The elastic constant C12, static permittivity and Debye temperature shown here for 8 crystals that contain yttrium were not measured but calculated, with PBE as implemented in the unnamed plane-wave code.

| crystal | C12 (GPa) | static relative permittivity | elastic Debye temperature (K) |
|---|---|---|---|
| YAl2N3 (P-3m1) | 132.0 | 39 | 734 |
| YSc3InN5 (R3m) | 100.6 | 60 | 662 |
| YSc2InN4 (R3m) | 102.4 | 56 | 615 |
| YSc2GaN4 (R3m) | 124.5 | 59 | 587 |
| Y3In2N5 (R-3m) | 97.9 | 45 | 480 |
| Y2Sc3GaN6 (R3) | 152.2 | 25 | 459 |
| KYS2 (R-3m) | 24.4 | 12 | 336 |
| LuYSe2F2 (R-3m) | 43.2 | 17 | 272 |

- In most cases, a higher static permittivity was accompanied by a higher Debye temperature.
- An exception to this tendency was YSc2GaN4: its static permittivity was higher than that of YAl2N3 (59 against 39), yet its Debye temperature was lower (587 K against 734 K).
- Of the crystals in the table, YSc3InN5 had the highest static permittivity, at 60, and KYS2 the lowest, at 12.